**Outward shift of the neighbours, defect formation energy and maximum shift of a host atom in selenium vacancies, calculated values**

Below are 10 selenium vacancies. For each, the table gives outward shift of the neighbours, defect formation energy and maximum shift of a host atom as calculated with SevenNet-0+D3(BJ) in SevenNet.

```
crystal     crystal structure                                                                 defect  mean outward shift of neighbours (Å)  defect formation energy (eV)  max. shift of a host atom (Å)
TiSn2Se2S4               P3m1                            Se vacancy (next to 3 Ti), cell of 35 atoms                                  0.27                          1.91                           0.30
SnSeS                  P2_1/m  Se vacancy, +1.6% biaxial strain in the (100) plane, cell of 23 atoms                                  0.22                          0.93                           0.29
Zr2SeS3                  P3m1                                           Se vacancy, cell of 23 atoms                                  0.09                          2.55                           0.09
WMoTeSe3                 P3m1                             Se vacancy (site 3 of 3), cell of 23 atoms                                  0.07                          3.22                           0.26
Sn4Se3S5                   Cm                             Se vacancy (site 2 of 3), cell of 23 atoms                                 -0.02                          1.40                           0.84
Cd4TeSe3                P-43m                                           Se vacancy, cell of 31 atoms                                 -0.03                          2.51                           0.63
WMoSe4                  P-6m2                            Se vacancy (next to 3 Mo), cell of 23 atoms                                 -0.05                          2.98                           0.12
MoSeS                   P-6m2                                           Se vacancy, cell of 23 atoms                                 -0.05                          2.62                           0.09
Ga4Se3S                  Imm2                             Se vacancy (site 1 of 3), cell of 31 atoms                                 -0.18                          2.29                           0.22
MgHgSe2                  P3m1                   Se vacancy (next to 3 Hg and 1 Mg), cell of 35 atoms                                 -0.27                          1.28                           1.27
```

The mean maximum shift of a host atom is 0.16 Å over the 3 crystals that contain molybdenum. Over the others it is 0.52 Å. The defect formation energy mostly runs against the maximum shift of a host atom. A larger maximum shift of a host atom tends to mean a lower defect formation energy. The Se vacancy in WMoTeSe3 goes against this: its maximum shift of a host atom is larger than that of the Se vacancy in Zr2SeS3 (0.26 Å against 0.09 Å), yet its defect formation energy is higher (3.22 eV against 2.55 eV). The Se vacancy in Sn4Se3S5 against the Se vacancy in SnSeS is likewise an exception. Maximum shift of a host atom: 0.84 Å for the Se vacancy in Sn4Se3S5, 0.29 Å for the Se vacancy in SnSeS. Defect formation energy: 1.40 eV for the Se vacancy in Sn4Se3S5, 0.93 eV for the Se vacancy in SnSeS. So the Se vacancy in Sn4Se3S5 has the larger maximum shift of a host atom but the higher defect formation energy. Defect energies are for neutral defects, with atoms exchanged with the pure elements.